Here you find calculated mean nearest-neighbour distance and density for 15 crystals that contain bismuth. The method is PBE+D3, and the program is VASP 6.6.1. The mean atomic mass does not come from the calculations. You can get it from the formula alone.

| crystal | structure | mean nearest-neighbour distance (Å) | density (g/cm³) | mean atomic mass (u) |
|---|---|---|---|---|
| CaAuBi | half-Heusler | 2.98 | 9.1 | 148.7 |
| RbBi | P4/mmm | 3.53 | 6.7 | 147.2 |
| Bi3Sb | Pm | 3.03 | 9.0 | 187.2 |
| Rb3Bi | Fm-3m | 3.92 | 4.2 | 116.3 |
| Mg3Bi2 | P-3m1 | 2.95 | 5.9 | 98.2 |
| SrBiS2F | P4/nmm | 2.57 | 5.5 | 75.9 |
| BiTeCl | P6_3mc | 3.00 | 6.1 | 124.0 |
| BiSb | P2_1/m | 2.99 | 8.2 | 165.4 |
| CaTlBi | half-Heusler | 3.23 | 7.3 | 151.1 |
| CaHgBi | half-Heusler | 3.12 | 8.0 | 149.9 |
| InBi | P4/nmm | 3.12 | 8.8 | 161.9 |
| BaBiS2F | P4/nmm | 2.65 | 5.7 | 85.9 |
| Bi2Te2Se | R-3m | 3.07 | 7.6 | 150.4 |
| Bi2Te3 | R-3m | 3.12 | 7.7 | 160.2 |
| BiSb3Te2Se4 | Pm | 2.86 | 6.5 | 114.5 |

Crystals with a higher mean atomic mass tend to have a higher density as well. Take Bi2Te3 and CaAuBi. The mean atomic mass of Bi2Te3 is higher (160.2 u vs. 148.7 u), but its density is lower (7.7 g/cm³ vs. 9.1 g/cm³). This goes against the trend. Here the atomic mass does not decide the result. The atoms of Bi2Te3 are heavier, yet it is the less dense crystal. Each atom has 34.5 Å³ of space, against 27.1 Å³ in CaAuBi. Since density is mean atomic mass over volume per atom, that is the reason. Rb3Bi and BiSb3Te2Se4 have almost the same mean atomic mass, 116.3 u and 114.5 u. Their density differs clearly: 4.2 g/cm³ for Rb3Bi, 6.5 g/cm³ for BiSb3Te2Se4. The density is highest for CaAuBi (9.1 g/cm³) and lowest for Rb3Bi (4.2 g/cm³). Group the crystals by whether they contain calcium. The 3 that do have a mean density of 8.1 g/cm³. Those that do not have a mean of 6.8 g/cm³.